# Electron affinity and band gap of films that contain oxygen

The table below lists the electron affinity and band gap of 11 films that contain oxygen, calculated with LDA in SIESTA. All calculations start from structures that had already been relaxed with HSE06.

```
crystal            crystal structure    film  electron affinity (eV)  band gap (eV)
Ga2O3(010)                      Pbcn   7.5 Å                    5.87          0.950
ZnGeO3(10-11)                    R-3  12.4 Å                    5.31          1.795
Li3AlGa2O6(010)                   Cm  13.8 Å                    4.56          1.575
TaGaO4(001)                     P2/c  12.4 Å                    4.19          2.829
TaNO(110)                     P2_1/c  10.5 Å                    3.81          1.708
ZrGeO4(101)                   I4_1/a  13.3 Å                    2.92          3.312
BaMoO4(001)                   I4_1/a  12.6 Å                    2.90          3.963
HfO2(110)                     Pca2_1   3.6 Å                    2.45          4.138
K2Ge2Pb2O7(10-10)                P-3  10.0 Å                    2.31          2.306
CaAl2O4(010)                  P2_1/m   5.7 Å                    1.69          3.999
SrO2(100)                       Cmcm   5.2 Å                    0.63          3.203
```

The electron affinity ranges from 0.63 eV for SrO2(100) up to 5.87 eV for Ga2O3(010). In general, where the band gap is larger, the electron affinity is smaller, with some exceptions. It does not hold for ZrGeO4(101) and K2Ge2Pb2O7(10-10). Here the crystal with the larger band gap, ZrGeO4(101) (3.312 eV against 2.306 eV), is also the one whose electron affinity is larger (2.92 eV against 2.31 eV). Averaged over the 3 crystals that contain gallium, the electron affinity is 4.87 eV. For the rest it is 2.75 eV.